For 8 films that contain aluminium, the surface energy, band gap and work function were computed with PBEsol using Quantum ESPRESSO 7.5, and the results are collected in the following table.

```
crystal        crystal structure    film  surface energy (J/m²)  band gap (eV)  work function (eV)
MgAl2Cu(010)                Cmcm   9.2 Å                   1.16            0.0               3.703
AlWN2(11-20)                P3m1   4.5 Å                   1.77            0.0               3.481
Al2Cu(110)          antifluorite   4.1 Å                   1.40            0.0               4.489
Sc2Al(10-10)            P6_3/mmc  12.6 Å                   1.57            0.0               3.708
TiAl2Co2(110)               I4mm   7.9 Å                   2.15            0.0               4.591
TaNbAl6(010)                C2/m   3.8 Å                   2.20            0.0               4.263
Al5Cu(100)                  Cmmm   5.9 Å                   1.16            0.0               4.539
Al3Ni(11-20)                R-3m   8.5 Å                   1.43            0.0               4.216
```

For the crystals listed here, the work function and the surface energy appear to be unrelated. Averaged over the 3 crystals that contain copper, the surface energy is 1.24 J/m². For the remaining crystals the mean is 1.82 J/m².